### Calculated density, net spin moment per atom and volume per atom for crystals of space group P-6m2

The table lists density, net spin moment per atom and volume per atom for 12 crystals of space group P-6m2, calculated at the rVV10 level with the unnamed plane-wave code.

```
crystal	density (g/cm³)	net moment per atom (μB)	volume per atom (Å³)
ReSbBr	9.225	0.184	23.27
ReMoTe4	8.175	0.085	26.83
TaCrTe2Se2	7.248	0.316	24.67
TaFeSe2S2	6.416	0.259	19.79
ReMoS4	6.146	0.096	18.48
V3MoSe8	5.764	0.234	21.14
ZrVTe2S2	5.558	0.100	22.98
RuPBr	5.322	0.628	22.04
NbFeSe2S2	5.197	0.267	19.75
VFeSe2S2	4.903	0.377	18.56
MnBrN	4.377	1.329	18.82
CrBN2	2.866	0.266	13.16
```

The densities span 2.866 g/cm³ (CrBN2) to 9.225 g/cm³ (ReSbBr). Where the volume per atom is larger, the density is mostly higher too. ZrVTe2S2 and TaFeSe2S2 go against this tendency: ZrVTe2S2 has the larger volume per atom (22.98 Å³ against 19.79 Å³), yet its density is lower (5.558 g/cm³ against 6.416 g/cm³). Density in g/cm³ equals 1.6605 times the mean atomic mass in u, divided by the volume per atom in Å³. Going down the group in VFeSe2S2 4.903 g/cm³, NbFeSe2S2 5.197 g/cm³, TaFeSe2S2 6.416 g/cm³, the density grows at every step. ReSbBr and ZrVTe2S2 have nearly the same volume per atom (23.27 Å³ and 22.98 Å³) but clearly different densities (9.225 g/cm³ and 5.558 g/cm³). The 3 crystals that contain rhenium have a mean density of 7.849 g/cm³, the others one of 5.295 g/cm³.